This table lists the distance to the site's neighbours and change in volume per atom of 8 point defects in crystals that contain cadmium, as calculated with MACE-MPA-0 in MACE.

| crystal | crystal structure | defect | mean distance to neighbours (Å) | change in volume (%) |
|---|---|---|---|---|
| CdS | I-4m2 | 25% Mn, +2% biaxial strain in the (001) plane | 2.44 | −3.6 |
| Al7Cd | P2/m | 7.14% Zn | 2.88 | −0.2 |
| CdTe | wurtzite | 25% Ga | 2.81 | −1.1 |
| MgCd5Te3S3 | Pm | 20% Al | 2.62 | −3.2 |
| Ga2CdS4 | I-4 | Si-doped, cell of 35 atoms | 2.16 | −1.5 |
| ZnCdHgTe3 | P3m1 | In-doped, cell of 24 atoms | 2.86 | 0.5 |
| Ca2CdHgS4 | P3m1 | As-doped, cell of 32 atoms | 2.71 | 0.5 |
| Zn2Cd2SeS3 | R3m | Au-doped, cell of 48 atoms | 2.51 | −0.6 |

As a rule, a larger distance to the site's neighbours goes with a larger change in volume per atom in this table, though not in every case. Compared with As-doped Ca2CdHgS4, Al7Cd with 7.14% Zn has the larger distance to the site's neighbours (2.88 Å against 2.71 Å), yet its change in volume per atom, at −0.2 % against 0.5 %, is smaller. Averaged over the 5 crystals that contain sulfur, the distance to the site's neighbours is 2.49 Å. For the rest it is 2.85 Å.